# Calculated minimum direct gap and effective electron mass for crystals that contain copper

Using GPAW 26.7.0 with GLLB-SC, minimum direct gap and effective electron mass were calculated for 9 crystals that contain copper. The table gives the results. Relaxation of the structures was done separately, with r2SCAN, before the runs listed here. No calculation lies behind the mean atomic mass. It is fixed by the composition in the formula.

```
crystal	minimum direct gap (eV)	mean atomic mass (u)	electron mass (mₑ)
Cu2O (Pn-3m)	1.1	48	0.76
CuRhO2 (R-3m)	2.0	50	0.57
CuCl (zinc blende)	2.5	49	0.30
CuI (zinc blende)	2.6	95	0.17
ScInCu2O4 (C2/m)	2.8	44	0.51
Cu2S (Pn-3m)	3.9	53	0.30
KNa2CuO2 (I4mm)	4.4	30	0.81
CsCu2Cl3 (Cmcm)	4.6	61	0.50
YCuO2 (R-3m)	5.4	46	0.76
```

Within this set, the minimum direct gap cannot be read off from the effective electron mass.